Band gaps for a set of crystals of space group P31m

Using WC in SIESTA 5.4.2, we obtain the band gaps of 8 crystals of space group P31m. The table below lists the results. The calculations start from crystal structures relaxed with PBE. The mean atomic mass in the table is not a result of the calculations but follows from the formula.

\begin{tabular}{lrr}
\hline
crystal & band gap (eV) & mean atomic mass (u) \\
\hline
AlB5N6 & 5.07 & 13.76 \\
AlGa5N6 & 2.11 & 38.30 \\
Ga6PN5 & 1.14 & 43.28 \\
Sc5AlN6 & 0.67 & 27.98 \\
Ga6P5N & 0.50 & 48.93 \\
AlIn5N6 & 0.23 & 57.09 \\
PtBi2 & 0.00 & 204.35 \\
In6Sb3AsP2 & 0.00 & 99.26 \\
\hline
\end{tabular}

The band gap and the mean atomic mass largely run against each other: a larger band gap usually comes with a lower mean atomic mass. AlGa5N6 and Sc5AlN6 go against this tendency: AlGa5N6 has the larger band gap (2.11 eV against 0.67 eV), yet its mean atomic mass is higher (38.30 u against 27.98 u). The mean band gap is 2.02 eV among the 4 crystals that contain aluminium and 0.41 eV among the others.